## Crystals of space group C2: band gap and effective hole mass

This section reports the band gap and effective hole mass of 6 crystals of space group C2. The values were computed at the PBEsol level using SIESTA. The geometries used here come from an earlier relaxation with r2SCAN. The mean atomic mass is determined by the formula and does not depend on the calculations.

| crystal | band gap (eV) | hole mass (mₑ) | mean atomic mass (u) |
|---|---|---|---|
| Mg2Ge2Sb3P | 0.476 | 0.1 | 73.77 |
| Sc6GaInN8 | 0.769 | 0.5 | 35.40 |
| Si11Ge | 0.454 | 0.2 | 31.80 |
| B3AsO6 | 4.484 | 3.2 | 20.33 |
| LuYGe2O7 | 3.828 | 2.2 | 47.38 |
| Zr3Si3N8 | 1.482 | 1.5 | 33.57 |

The effective hole mass ranges from 0.1 mₑ for Mg2Ge2Sb3P to 3.2 mₑ for B3AsO6. Where the band gap is larger, the effective hole mass is mostly larger too. The tendency does not hold for Mg2Ge2Sb3P and Si11Ge. Of the two, Mg2Ge2Sb3P has the larger band gap, at 0.476 eV compared with 0.454 eV. Its effective hole mass, however, is smaller: 0.1 mₑ compared with 0.2 mₑ.